A data brief on crystals of space group Pmmm: mean nearest-neighbour distance, density of states near the Fermi level and phonon-limited resistivity at 300 K

The table below gives the mean nearest-neighbour distance, density of states near the Fermi level and phonon-limited resistivity at 300 K of 8 crystals of space group Pmmm, calculated with PBEsol in the unnamed plane-wave code.

```
crystal     mean nearest-neighbour distance (Å)  DOS within 0.2 eV of the Fermi level (states/eV per atom)  resistivity from phonons at 300 K (μΩ cm)
TiTa3C4                                   2.191                                                       0.33                                      14.74
Al4CoNi2Rh                                2.479                                                       0.51                                      10.57
ZrTa3C4                                   2.226                                                       0.32                                      18.63
HfTa3C4                                   2.225                                                       0.32                                      18.58
Cu3Pt                                     2.534                                                       0.36                                       3.28
Hf3TiN4                                   2.202                                                       0.34                                      17.09
Al3Ag                                     2.812                                                       0.32                                       5.87
Ag3Pt                                     2.804                                                       0.35                                       3.77
```

On the whole, the mean nearest-neighbour distance and the phonon-limited resistivity at 300 K move in opposite directions: a larger mean nearest-neighbour distance mostly goes with a lower phonon-limited resistivity at 300 K. One exception is ZrTa3C4. Its mean nearest-neighbour distance of 2.226 Å is larger than the 2.191 Å of TiTa3C4, but its phonon-limited resistivity at 300 K, 18.63 μΩ cm, is higher than that of TiTa3C4, 14.74 μΩ cm.